Calculated formation energy and mean nearest-neighbour distance for crystals that contain cobalt

The table below lists the formation energy and mean nearest-neighbour distance of 10 crystals that contain cobalt, all calculated with PET-OMat-S in UPET 0.3.1.

| crystal | structure | formation energy (eV/atom) | mean nearest-neighbour distance (Å) |
|---|---|---|---|
| CoPt3Si4 | Cm | -0.642 | 2.36 |
| TiNbAl2Co4 | R-3m | -0.524 | 2.53 |
| CeGa2Co2 | I4/mmm | -0.376 | 2.53 |
| Hf3Zn2Ga3Co | P-6 | -0.362 | 2.58 |
| CoPd2Si6 | Immm | -0.297 | 2.37 |
| FeCoPt2 | P4/mmm | -0.192 | 2.68 |
| CoTe | NiAs type | -0.063 | 2.61 |
| Fe5Co2Ni3 | P2/m | -0.017 | 2.50 |
| MnCo | R-3m | 0.063 | 2.44 |
| CoCu | Amm2 | 0.108 | 2.47 |

We looked for a link between the formation energy and the mean nearest-neighbour distance in this table and found none that is clear. The formation energy is highest for CoCu, at 0.108 eV/atom, and lowest for CoPt3Si4, at -0.642 eV/atom.